# Fermi velocity, density of states near the Fermi level and lattice parameter a of crystals of the CsCl type

WC calculations performed in SIESTA 5.4.2 provide the Fermi velocity, density of states near the Fermi level and lattice parameter a of the 6 crystals of the CsCl type collected here.

```
crystal  mean Fermi velocity (×10⁵ m/s)  DOS within 0.2 eV of the Fermi level (states/eV per atom)  a (Å)
LaAg                               4.65                                                       1.08   3.75
YAg                                5.60                                                       0.63   3.57
LuAg                               6.35                                                       0.53   3.50
ScAg                               4.48                                                       0.82   3.38
MgAg                              12.86                                                       0.28   3.29
TiAu                               2.75                                                       1.25   3.23
```

A higher density of states near the Fermi level is, for most entries, accompanied by a lower Fermi velocity. This does not apply to every pair. LaAg has a higher density of states near the Fermi level than ScAg (1.08 states/eV per atom and 0.82 states/eV per atom) and nevertheless a higher Fermi velocity (4.65 ×10⁵ m/s and 4.48 ×10⁵ m/s). TiAu and MgAg mark the two ends of the density of states near the Fermi level range, at 1.25 states/eV per atom and 0.28 states/eV per atom respectively. Down the group, the density of states near the Fermi level does not change monotonically: ScAg 0.82 states/eV per atom, YAg 0.63 states/eV per atom, LaAg 1.08 states/eV per atom.